## Crystals that contain thallium: formation energies

We calculated the formation energies for 16 crystals that contain thallium using PBE+D3(BJ) in GPAW 26.7.0, and the results are gathered in the table. Unlike the other columns, the mean atomic mass comes from the formula alone and needs no calculation.

| crystal | formation energy (eV/atom) | mean atomic mass (u) |
|---|---|---|
| VTlP2Br2 (P-6m2) | −0.358 | 80 |
| InTlS3 (R3m) | −0.415 | 83 |
| GaTlS2 (P-6m2) | −0.429 | 85 |
| Na2Tl2Br2O (I4/mmm) | −1.053 | 90 |
| Ga2Tl2SeS3 (P3m1) | −0.398 | 90 |
| TlAuCl4 (C2/m) | −0.494 | 91 |
| GaTlSeS (R3m) | −0.370 | 96 |
| GaTlSeS (P-6m2) | −0.376 | 96 |
| Ga4Tl4Se5S3 (P3m1) | −0.357 | 99 |
| Ga2Tl2Se3S (P3m1) | −0.347 | 102 |
| GaTlSe2 (P-6m2) | −0.328 | 108 |
| InTlSe3 (R3m) | −0.305 | 111 |
| GaTlTeSe (P3m1) | −0.220 | 120 |
| GaTlTeSe (P-6m2) | −0.235 | 120 |
| InTlTe3 (R3m) | −0.138 | 140 |
| Tl2Pt4Bi3I3 (Cm) | −0.279 | 183 |

The mean atomic mass mostly follows the formation energy. Crystals whose formation energy is higher generally show a higher mean atomic mass. Compare VTlP2Br2 with TlAuCl4. The formation energy is −0.358 eV/atom for VTlP2Br2 and −0.494 eV/atom for TlAuCl4, so VTlP2Br2 has the higher formation energy. Even so, its mean atomic mass is lower: 80 u against 91 u.

Consider InTlS3 −0.415 eV/atom, InTlSe3 −0.305 eV/atom, InTlTe3 −0.138 eV/atom. Only one element differs between neighbours, moving down a group, and the formation energy grows at each step. For the 3 entries that contain tellurium, the formation energy averages −0.198 eV/atom. For all other entries the average is −0.424 eV/atom.